## Distance to the site's neighbours, substitution energy and density of states near the Fermi level of copper-doped crystals that contain palladium, as calculated

What you see in the table are the distance to the site's neighbours, substitution energy and density of states near the Fermi level of 9 copper-doped crystals that contain palladium, calculated with PBEsol using the unnamed plane-wave code.

| crystal | crystal structure | defect | mean distance to neighbours (Å) | substitution energy (eV) | DOS within 0.4 eV of the Fermi level (states/eV per atom) |
|---|---|---|---|---|---|
| MnPd | CsCl type | Cu-doped, cell of 32 atoms | 2.610 | -0.2 | 0.618 |
| Ti2PdPt9 | P4/mmm | Cu-doped, cell of 24 atoms | 2.708 | 0.5 | 0.708 |
| PdSe2 | Pa-3 | Cu-doped, cell of 24 atoms | 2.546 | 0.5 | 0.561 |
| Pd2Si | P-62m | Cu-doped, cell of 27 atoms | 2.431 | 0.9 | 0.183 |
| NiPdSiGe | P2_1 | Cu-doped, cell of 32 atoms | 2.574 | 1.0 | 0.346 |
| Ni3PdSi4 | Pm | Cu-doped, cell of 32 atoms | 2.537 | 1.2 | 0.288 |
| CeMgPd | P-62m | Cu-doped, cell of 27 atoms | 2.977 | 1.4 | 3.115 |
| PdPtSi2 | Pmc2_1 | Cu-doped, cell of 32 atoms | 2.616 | 1.5 | 0.266 |
| NiPdSi | Amm2 | Cu-doped, cell of 27 atoms | 2.488 | 2.4 | 0.475 |

The distance to the site's neighbours is largest for Cu-doped CeMgPd (2.977 Å) and smallest for Cu-doped Pd2Si (2.431 Å). The distance to the site's neighbours and the density of states near the Fermi level mostly go up together here. Where the distance to the site's neighbours is larger, the density of states near the Fermi level is usually higher too. Cu-doped PdPtSi2 and Cu-doped PdSe2 go against the trend. Cu-doped PdPtSi2 has the larger distance to the site's neighbours of the two (2.616 Å versus 2.546 Å), but its density of states near the Fermi level of 0.266 states/eV per atom is lower than the 0.561 states/eV per atom we get for Cu-doped PdSe2. If we split the table, the 5 crystals that contain silicon average 2.529 Å in distance to the site's neighbours, and the others average 2.710 Å. The defects are neutral, and their energies are for atoms exchanged with the pure elements.